We calculate the Young's modulus, density, mean nearest-neighbour distance and Debye temperature of 16 crystals that contain selenium with MACE-MPA-0, using MACE, and collect the results in the table below.

```
crystal        structure  Young's modulus (GPa)  density (g/cm³)  mean nearest-neighbour distance (Å)  elastic Debye temperature (K)
CdSnPb2Se4           R3m                   45.0              7.2                                 3.00                          168.8
CaY2Se4           spinel                   21.8              4.0                                 2.85                          147.9
Cd4TeSe2S           Pmmm                   60.2              6.6                                 2.82                          215.4
Cs2Y2Hg2Se3S3         Cm                   31.4              5.2                                 2.79                          162.1
ZrSnSe4             Imma                   35.9              5.2                                 2.73                          180.5
Mn6TeSe5             R32                   64.3              5.7                                 2.68                          252.8
AlGaIn2Se6            R3                   40.0              5.6                                 2.59                          188.1
BaLiAgGeSe4          I-4                   38.7              5.0                                 2.59                          192.3
Li8Se3S            Pm-3m                   65.0              2.5                                 2.55                          415.1
Mg3Se2S           Cmc2_1                   46.1              2.8                                 2.52                          279.6
Hf2SeN              Pmm2                  170.0             11.8                                 2.44                          310.1
In3AgSe2N2         P-4m2                   60.3              6.1                                 2.38                          228.8
Zn3Be2Se4S           R3m                   79.7              4.5                                 2.32                          315.9
GaTlSeO             Pmm2                   25.3              6.6                                 2.25                          138.0
Pd2SeO              Fmmm                   52.4              7.6                                 2.23                          205.8
CaSeO4            P6_222                   73.2              2.9                                 1.80                          399.4
```

Of all crystals in the table, Li8Se3S has the highest Debye temperature (415.1 K) and GaTlSeO the lowest (138.0 K). As a rule, where the Young's modulus is higher, the Debye temperature is higher too. The tendency does not hold for Hf2SeN and Li8Se3S. With 170.0 GPa against 65.0 GPa, Hf2SeN has the higher Young's modulus, yet its Debye temperature (310.1 K) is lower than that of Li8Se3S (415.1 K). The Young's modulus of Mn6TeSe5 (64.3 GPa) is close to that of Li8Se3S (65.0 GPa), while their Debye temperatures differ clearly: 252.8 K against 415.1 K.